**Defect formation energy and maximum shift of a host atom of point defects in crystals that contain tungsten**

The table lists the defect formation energy and maximum shift of a host atom of 15 point defects in crystals that contain tungsten, all calculated with rVV10 in the unnamed code.

| crystal | crystal structure | defect | defect formation energy (eV) | max. shift of a host atom (Å) |
|---|---|---|---|---|
| WMo3S8 | P-6m2 | W interstitial, cell of 49 atoms | 5.7 | 0.24 |
| W3MoTeSe7 | Cm | Mo-on-Se antisite (site 3 of 7), cell of 24 atoms | 4.7 | 0.11 |
| W3MoTe4Se4 | Pm | W-on-Te antisite (site 4 of 4), cell of 24 atoms | 3.9 | 0.41 |
| W2Mo2TeS7 | Cm | S vacancy (site 2 of 7), cell of 23 atoms | 3.3 | 0.04 |
| WMoTe2S2 | P-6m2 | Mo-on-Te antisite, −1.6% biaxial strain in the (0001) plane, cell of 24 atoms | 2.9 | 0.19 |
| W4Te3Se5 | Cm | Se-on-W antisite (site 3 of 4), cell of 24 atoms | 2.9 | 0.63 |
| WMoSe3S | Pmn2_1 | Se vacancy (site 3 of 3), cell of 23 atoms | 2.8 | 0.07 |
| WMoTe4 | P-6m2 | Mo vacancy, cell of 23 atoms | 2.7 | 0.08 |
| Zr3WSe6S2 | P3m1 | Se vacancy (site 6 of 6), cell of 35 atoms | 2.5 | 1.53 |
| WTeS | P-6m2 | W vacancy (next to 6 Te), cell of 35 atoms | 1.9 | 0.11 |
| HfWSe2S2 | P3m1 | Se vacancy (next to 3 Hf), cell of 23 atoms | 1.9 | 0.61 |
| W4MoS10 | Cm | H interstitial, cell of 31 atoms | 1.8 | 0.08 |
| WMo2Te4Se2 | P-6m2 | H interstitial, cell of 37 atoms | 0.6 | 0.10 |
| WMoTeSe3 | Cm | O interstitial, cell of 25 atoms | 0.1 | 1.23 |
| W4Te7Se | Cm | Se-on-Te antisite (site 3 of 7), cell of 24 atoms | -0.6 | 0.06 |

Of the crystals in the table, the W interstitial in WMo3S8 has the highest defect formation energy, at 5.7 eV, and the Se-on-Te antisite in W4Te7Se the lowest, at -0.6 eV. No clear relation between the defect formation energy and the maximum shift of a host atom appears in this table.